For 6 crystals of space group R3m, the maximum zone-centre phonon frequency without LO shift, minimum optical phonon frequency and density shown below come from calculations with PBE+D3, run in CP2K.

```
crystal   max. phonon at Γ, no LO shift (cm⁻¹)  min. optical phonon at Γ (cm⁻¹)  density (g/cm³)
Al2SbAs                                 355.71                               61              4.0
SiGeSn2                                 324.96                               47              4.9
Ga2SbAs                                 248.32                               39              5.3
GaInTeSe                                261.94                               55              5.3
In2SbAs                                 201.37                               35              5.4
BiSbTe3                                 157.30                               46              7.0
```

BiSbTe3 tops the list for density with 7.0 g/cm³, while Al2SbAs comes last with 4.0 g/cm³. Where the density is higher, the maximum zone-centre phonon frequency without LO shift is mostly lower. In the series Al2SbAs 4.0 g/cm³, Ga2SbAs 5.3 g/cm³, In2SbAs 5.4 g/cm³, only one element changes, moving down its group, and the density grows every time.